**Band gap and mean nearest-neighbour distance in crystals of space group R3m, calculated values**

Values of band gap and mean nearest-neighbour distance for 9 crystals of space group R3m. They were calculated in VASP 6.6.1 with LDA. Mean atomic mass does not depend on the calculations. The formula fixes it.

| crystal | mean atomic mass (u) | band gap (eV) | mean nearest-neighbour distance (Å) |
|---|---|---|---|
| TiSi3O8 | 22 | 4.303 | 1.62 |
| Si3SnO8 | 28 | 3.231 | 1.63 |
| Mg4Se3S | 46 | 2.571 | 2.50 |
| SrTiO3 | 37 | 1.799 | 2.08 |
| MgZnSe2 | 62 | 1.582 | 2.45 |
| AlInCdO4 | 45 | 1.109 | 1.98 |
| Bi2Sb2Te2Se3S | 119 | 0.336 | 2.84 |
| Ga2SbP | 73 | 0.000 | 2.41 |
| Ga3In2Sb2As3 | 91 | 0.000 | 2.55 |

There is a tendency here. Crystals with a larger band gap usually have a lower mean atomic mass. Bi2Sb2Te2Se3S goes against this: its band gap is larger than that of Ga2SbP (0.336 eV against 0.000 eV), yet its mean atomic mass is higher (119 u against 73 u).